# Minimum optical phonon frequency, Poisson's ratio, volume per atom and transverse speed of sound in a set of crystals of space group Pm-3m that contain carbon

We list 13 crystals of space group Pm-3m that contain carbon in the table below. Each row shows the minimum optical phonon frequency, Poisson's ratio, volume per atom and transverse speed of sound of one crystal. These values were computed with PBEsol in the unnamed plane-wave code.

```
crystal   min. optical phonon at Γ (cm⁻¹)  Poisson's ratio  volume per atom (Å³)  transverse speed of sound (km/s)
Mg3InC                                131             0.23                  17.7                               3.4
Ti3CdC                                161             0.22                  14.7                               4.2
Ti3AlC                                227             0.23                  14.2                               5.0
Zr3HfCN3                              168             0.23                  11.9                               4.4
Hf3TaC4                               153             0.19                  11.8                               4.0
HfNb3CN3                              132             0.27                  10.9                               4.2
HfTa3CN3                              106             0.28                  10.8                               3.4
Ta3WC4                                123             0.23                  10.8                               4.0
Ti3TaC4                               216             0.21                  10.2                               5.3
HfTi3CN3                              202             0.21                  10.0                               5.1
ZrV3C4                                176             0.22                   9.8                               5.6
Ti4CN3                                280             0.20                   9.4                               6.4
TaV3C4                                192             0.21                   9.4                               5.2
```

5 crystals in the table contain titanium. Their mean transverse speed of sound is 5.2 km/s. The mean for the other crystals is 4.3 km/s. The table shows a tendency. The minimum optical phonon frequency mostly grows with the transverse speed of sound. ZrV3C4 and Ti3AlC go against this tendency. The transverse speed of sound of ZrV3C4 is higher, at 5.6 km/s against 5.0 km/s. Yet its minimum optical phonon frequency is lower, at 176 cm⁻¹ against 227 cm⁻¹.